The table lists the shear modulus, Debye temperature and mean nearest-neighbour distance of 9 crystals of three elements, calculated with Stillinger-Weber in LAMMPS. The mean atomic mass followed directly from the chemical formula.

```
crystal   structure  shear modulus (GPa)  elastic Debye temperature (K)  mean atomic mass (u)  mean nearest-neighbour distance (Å)
Hg7Se6S        Imm2                   19                            170                   136                                2.605
Cd4HgTe5        R3m                   19                            177                   129                                2.803
Cd4Te3Se      P-4m2                   22                            202                   114                                2.745
ZnCd2Te3       Imm2                   20                            194                   112                                2.701
CdHg3S4       P-43m                   28                            229                   105                                2.531
ZnCd2Se3       Imm2                   30                            260                    88                                2.516
Zn4Te3S        Pmm2                   28                            256                    85                                2.504
ZnCd2S3        Imm2                   34                            315                    64                                2.411
Zn5TeS4       I-4m2                   27                            294                    58                                2.393
```

The series ZnCd2S3 34 GPa, ZnCd2Se3 30 GPa, ZnCd2Te3 20 GPa differed in one element only, taken down a group, and the shear modulus fell throughout. A higher Debye temperature tended to go with a higher shear modulus. One exception was Zn5TeS4: its Debye temperature was higher than that of CdHg3S4 (294 K against 229 K), yet its shear modulus was lower (27 GPa against 28 GPa). Taken as a group, the 5 crystals that contain zinc averaged 28 GPa in shear modulus, the remaining ones 22 GPa.